### Crystals of space group I-4m2: band gaps

I ran WC calculations in Quantum ESPRESSO 7.5 for 13 crystals of space group I-4m2, and the table collects the resulting band gaps. For the structures themselves, a relaxation with PBEsol was done first, and these calculations start from it. The mean atomic mass in the table is not a calculated result. It follows directly from the formula. One caveat: whether all of these crystals can be made is not something this kind of calculation answers, and some exist only on paper.

| crystal | mean atomic mass (u) | band gap (eV) |
|---|---|---|
| Ga2InSb3 | 103.26 | 0.000 |
| Zn5TeSe2S2 | 67.66 | 1.036 |
| Be2Cd3TeS4 | 61.11 | 0.313 |
| ZrHfGe2O8 | 45.25 | 4.223 |
| Si4GeC5 | 24.50 | 1.284 |
| MnTe | 91.27 | 1.161 |
| TiNbO4 | 34.13 | 0.000 |
| NiPtSi | 93.95 | 0.000 |
| AlGa2As2P | 57.87 | 1.214 |
| ZrTiO4 | 33.85 | 2.283 |
| ZnCd2SeS2 | 72.22 | 0.872 |
| Ga2InP3 | 57.86 | 1.076 |
| SrMnAuAs2 | 97.87 | 0.000 |

The 3 crystals that contain oxygen have a mean band gap of 2.169 eV, while the rest average 0.696 eV. Crystals with a larger band gap tend to have a lower mean atomic mass, though this is a tendency rather than a strict rule. An example that does not fit is MnTe against TiNbO4: 1.161 eV against 0.000 eV in band gap, but 91.27 u against 34.13 u in mean atomic mass, so the mean atomic mass of MnTe is higher.